**A look at Poisson's ratio and density in crystals of space group C2/m**

For 10 crystals of space group C2/m, we calculated the Poisson's ratio and density. The calculations used MACE-MPA-0 and were carried out in MACE.

\begin{tabular}{lrr}
\hline
crystal & Poisson's ratio & density (g/cm³) \\
\hline
Ti2NbAl9 & 0.22 & 3.85 \\
NaSn2BiO6 & 0.26 & 5.55 \\
Zr4Cr3N7 & 0.29 & 6.84 \\
Ba2TiRuO6 & 0.30 & 6.27 \\
Ni12PdPt2 & 0.31 & 10.98 \\
Zr5WN6 & 0.32 & 8.44 \\
NbW2Mo3 & 0.33 & 12.78 \\
Nb2W5 & 0.33 & 15.79 \\
LaYRu4Sb4 & 0.37 & 8.69 \\
Pd4SiGe & 0.38 & 9.61 \\
\hline
\end{tabular}

The Poisson's ratio spans a range from 0.22 for Ti2NbAl9 to 0.38 for Pd4SiGe. In most cases, the crystals with the higher Poisson's ratio also show the higher density. Compare Pd4SiGe with Nb2W5. The Poisson's ratio is 0.38 for Pd4SiGe and 0.33 for Nb2W5. The density is 9.61 g/cm³ for Pd4SiGe and 15.79 g/cm³ for Nb2W5. So Pd4SiGe has the higher Poisson's ratio but the lower density. LaYRu4Sb4 and Ni12PdPt2 likewise do not fit. The Poisson's ratio of LaYRu4Sb4 (0.37) is higher than that of Ni12PdPt2 (0.31). The density of LaYRu4Sb4 (8.69 g/cm³) is nevertheless lower than that of Ni12PdPt2 (10.98 g/cm³).